Computed density of states near the Fermi level, maximum atomic spin moment and defect formation energy of selected point defects in crystals that contain manganese

The data set contains 6 point defects in crystals that contain manganese. For each, the density of states near the Fermi level, maximum atomic spin moment and defect formation energy were calculated with PBE, using VASP.

| crystal | crystal structure | defect | DOS within 0.4 eV of the Fermi level (states/eV per atom) | max. spin moment of an atom (μB) | defect formation energy (eV) |
|---|---|---|---|---|---|
| MnPt | P4/mmm | Pt-on-Mn antisite, cell of 32 atoms | 0.6 | 3.66 | −0.436 |
| MnGaCo2 | Heusler | Mn-on-Ga antisite, cell of 32 atoms | 0.7 | 2.90 | 0.847 |
| MnGa4 | Im-3m | Mn interstitial, cell of 31 atoms | 0.4 | 1.55 | 0.955 |
| Ta4MnS8 | P6_3/mmc | Mn-on-Ta antisite (site 2 of 2), cell of 26 atoms | 0.3 | 3.93 | 1.890 |
| MnCuAs | P4/nmm | As vacancy, cell of 23 atoms | 0.4 | 3.92 | 1.896 |
| MnTe | NiAs type | Te interstitial, cell of 37 atoms | 0.4 | 3.94 | 3.299 |

Of the crystals listed, the Te interstitial in MnTe has the highest defect formation energy (3.299 eV) and the Pt-on-Mn antisite in MnPt the lowest (−0.436 eV). In general, a larger maximum atomic spin moment is accompanied by a higher defect formation energy, with some exceptions. The tendency does not hold for the Pt-on-Mn antisite in MnPt and the Mn interstitial in MnGa4. Although the maximum atomic spin moment of the Pt-on-Mn antisite in MnPt is larger (3.66 μB compared with 1.55 μB), its defect formation energy, −0.436 eV, is lower than that of the Mn interstitial in MnGa4, 0.955 eV.

All defects in this set are neutral. Their energies refer to exchange of atoms with the pure elements.